We consider 14 crystals that contain hydrogen. Their band gap, density and volume per atom were calculated with CP2K 2026.2 at the PBE+D3(BJ) level and are listed below. The column with the mean atomic mass requires no calculation, since it is determined by the formula alone.

| crystal | band gap (eV) | mean atomic mass (u) | density (g/cm³) | volume per atom (Å³) |
|---|---|---|---|---|
| AlH3O3 (P2_12_12_1) | 5.89 | 11.14 | 2.77 | 6.7 |
| AlHO2 (Pnma) | 5.94 | 15.00 | 3.38 | 7.4 |
| LiAlH4 (I4_1/a) | 3.96 | 6.33 | 1.28 | 8.2 |
| Cu2HN (R3m) | 0.00 | 35.53 | 6.14 | 9.6 |
| CdH2O2 (P-3m1) | 1.63 | 29.28 | 4.82 | 10.1 |
| LiPH2O2 (C2/m) | 5.31 | 11.99 | 1.65 | 12.1 |
| KHF2 (I4/mcm) | 7.05 | 19.53 | 2.35 | 13.8 |
| SrHF (half-Heusler) | 4.58 | 35.88 | 3.62 | 16.5 |
| CsAsH2O4 (P2_1) | 3.77 | 34.23 | 3.44 | 16.5 |
| CsSbH2O4 (P2_1) | 2.67 | 40.09 | 3.70 | 18.0 |
| CsCaH3 (cubic perovskite) | 3.17 | 35.20 | 3.05 | 19.2 |
| Cd5Ge3H (I4/mcm) | 0.00 | 86.77 | 7.27 | 19.8 |
| NaMgHI2 (P2/m) | 2.01 | 60.42 | 3.92 | 25.6 |
| CsH (rock salt) | 2.29 | 66.96 | 3.47 | 32.1 |

On the whole, the crystals with the larger band gap are those with the lower density. An exception is AlHO2. Its band gap of 5.94 eV exceeds the 3.96 eV of LiAlH4, but its density, 3.38 g/cm³, is higher than that of LiAlH4, 1.28 g/cm³. The 3 crystals that contain aluminium have a mean band gap of 5.26 eV, while the others have one of 2.95 eV.